In the table that follows, 10 crystals that contain hafnium are listed together with their band gaps, as calculated with HSEsol in the unnamed plane-wave code. The geometries had been obtained in advance by relaxation with PBE. It should be borne in mind that the mean atomic mass is determined by the chemical formula alone and was not calculated.

| crystal | band gap (eV) | mean atomic mass (u) |
|---|---|---|
| Sr2HfTiO6 (Amm2) | 4.2 | 49.76 |
| BaHfAl2O6 (P4/mmm) | 3.4 | 46.58 |
| ZrHfTi2O8 (Pmmm) | 3.3 | 41.12 |
| ZrHfSi2O8 (Cmmm) | 3.2 | 37.82 |
| ZrHfGe2O6 (P4/mmm) | 2.4 | 51.10 |
| Hf5GeN8 (Pm) | 2.3 | 76.94 |
| LiHf4CuS8 (F-43m) | 0.0 | 74.35 |
| Sr2HfRuO6 (P4/mmm) | 0.0 | 55.08 |
| BaHfTi2O6 (P4/mmm) | 0.0 | 50.75 |
| HfC (P3m1) | 0.0 | 95.25 |

- The band gap tends to be smaller where the mean atomic mass is higher.
- Comparison of Sr2HfTiO6 with ZrHfSi2O8 shows a departure from this pattern. The mean atomic mass of Sr2HfTiO6 is higher (49.76 u compared with 37.82 u), whereas its band gap is larger (4.2 eV compared with 3.2 eV).
- Another deviation is observed for Hf5GeN8 and BaHfTi2O6. Of the two, the higher mean atomic mass belongs to Hf5GeN8, at 76.94 u against 50.75 u, whereas the band gap of Hf5GeN8 is larger, at 2.3 eV against 0.0 eV.
- Of the crystals listed, 7 contain oxygen. Their mean band gap is 2.4 eV, against 0.8 eV for the others.